### Mean nearest-neighbour distance, Fermi velocity, density of states near the Fermi level and density across crystals that contain vanadium

For 12 crystals that contain vanadium I calculated the mean nearest-neighbour distance, Fermi velocity, density of states near the Fermi level and density with LDA, using GPAW 26.7.0, and collected the results below.

```
crystal           mean nearest-neighbour distance (Å)  mean Fermi velocity (×10⁵ m/s)  DOS within 0.2 eV of the Fermi level (states/eV per atom)  density (g/cm³)
VIr (P4/mmm)                                     2.63                           4.650                                                      1.057           15.346
VGaPt2 (Heusler)                                 2.65                           2.556                                                      1.197           14.870
VMo2 (I4/mmm)                                    2.63                           7.018                                                      0.531            9.512
NbVMo2 (P2/m)                                    2.65                           5.513                                                      0.686            9.386
VRuGe2 (Heusler)                                 2.60                           4.095                                                      0.576            9.080
VMo (Cmmm)                                       2.58                           5.606                                                      0.807            8.857
VNi2 (Immm)                                      2.46                           3.658                                                      0.813            8.738
VFe (CsCl type)                                  2.43                           2.626                                                      1.456            7.990
VGa (P4/mmm)                                     2.60                           4.123                                                      0.687            7.582
VB2 (P6/mmm)                                     1.89                           5.111                                                      0.385            5.348
VN (zinc blende)                                 1.88                           2.495                                                      0.951            5.256
TiVSi2 (Cmmm)                                    2.49                           3.288                                                      0.630            4.914
```

Mean nearest-neighbour distance and density tend to move together here. The crystals with a larger mean nearest-neighbour distance mostly show a higher density. Compare NbVMo2 and VIr: NbVMo2 has a mean nearest-neighbour distance of 2.65 Å and VIr one of 2.63 Å, so NbVMo2 has the larger mean nearest-neighbour distance. Its density is lower, though: 9.386 g/cm³ for NbVMo2, 15.346 g/cm³ for VIr. VGa and VNi2 are another exception: VGa has the larger mean nearest-neighbour distance (2.60 Å against 2.46 Å), yet its density is lower (7.582 g/cm³ against 8.738 g/cm³). A similar mean nearest-neighbour distance doesn't mean a similar density. VIr has 2.63 Å and VRuGe2 has 2.60 Å, but their density comes out at 15.346 g/cm³ and 9.080 g/cm³.